# Calculated Fermi velocity, c-axis product of resistivity and mean free path and c-axis phonon-limited resistivity at 300 K for crystals that contain scandium

Here you find calculated Fermi velocity, c-axis product of resistivity and mean free path and c-axis phonon-limited resistivity at 300 K for 11 crystals that contain scandium. The method is r2SCAN, and the program is the unnamed code.

```
crystal,mean Fermi velocity (×10⁵ m/s),c-axis product of resistivity and mean free path (×10⁻¹⁶ Ω m²),c-axis phonon-limited resistivity at 300 K (μΩ cm)
ScTiN2 (R-3m),5.8,9.9,14.55
ScHfN2 (R-3m),8.8,10.3,10.89
ScZrN2 (R-3m),8.2,10.6,14.06
ScB2 (P6/mmm),6.3,12.1,9.39
Sc2AsO (R-3m),4.6,12.5,72.98
Sc2AsS (R-3m),6.3,13.5,17.36
ScAu2 (I4/mmm),6.0,17.2,11.22
Sc2AsSe (R-3m),5.6,18.3,22.47
Sc2SeS (R-3m),4.1,34.9,99.40
Sc2GeS (R-3m),5.2,43.8,29.72
Sc2GeSe (R-3m),5.6,52.2,27.35
```

ScHfN2 has the highest Fermi velocity in the table, with 8.8 ×10⁵ m/s. Sc2SeS has the lowest Fermi velocity, with 4.1 ×10⁵ m/s. Crystals with a higher Fermi velocity tend to have a lower c-axis phonon-limited resistivity at 300 K. The trend is not strict. For ScZrN2 the Fermi velocity is 8.2 ×10⁵ m/s, for ScB2 it is 6.3 ×10⁵ m/s. So ScZrN2 has the higher Fermi velocity. But the c-axis phonon-limited resistivity at 300 K of ScZrN2 (14.06 μΩ cm) is higher than that of ScB2 (9.39 μΩ cm). Going down a group gives this series: Sc2AsO 4.6 ×10⁵ m/s, Sc2AsS 6.3 ×10⁵ m/s, Sc2AsSe 5.6 ×10⁵ m/s. The Fermi velocity shows no steady rise or fall.